We begin with a table of 13 crystals of space group Pm, giving the formation energy, bulk modulus, shear modulus and transverse speed of sound of each as calculated with MACE-MPA-0 in the program MACE 0.3.16.

| crystal | formation energy (eV/atom) | bulk modulus (GPa) | shear modulus (GPa) | transverse speed of sound (km/s) |
|---|---|---|---|---|
| TiTaWN3 | -0.9685 | 336 | 133.94 | 3.3 |
| CoPtSi | -0.4849 | 202 | 61.29 | 2.3 |
| PdPt2IrSi4 | -0.6752 | 187 | 75.92 | 2.6 |
| Zr4W3MoSi8 | -0.4503 | 180 | 78.53 | 3.1 |
| Ti4Ni3PdSi4 | -0.8376 | 161 | 84.47 | 3.8 |
| Zr3TaSi4 | -0.8167 | 161 | 105.40 | 3.9 |
| AlGa2InCu2O8 | -1.6691 | 160 | 41.21 | 2.7 |
| Ni4Si3Ge | -0.4573 | 157 | 70.30 | 3.3 |
| YScAlN3 | -1.4633 | 156 | 86.80 | 4.3 |
| HfCoNi2Si4 | -0.4662 | 141 | 55.38 | 2.7 |
| Ni2PdPtSi2Ge2 | -0.4625 | 140 | 57.18 | 2.5 |
| Ni2Pd4GeSn2 | -0.3918 | 131 | 27.44 | 1.7 |
| Ni3Au3Sn2 | -0.0369 | 118 | 21.18 | 1.3 |

As a general tendency, where the shear modulus is higher, the bulk modulus is higher too. Compare YScAlN3 with CoPtSi. The shear modulus of YScAlN3 is higher (86.80 GPa against 61.29 GPa), while its bulk modulus is lower (156 GPa against 202 GPa). Of all the crystals listed, TiTaWN3 has the highest bulk modulus (336 GPa) and Ni3Au3Sn2 the lowest (118 GPa).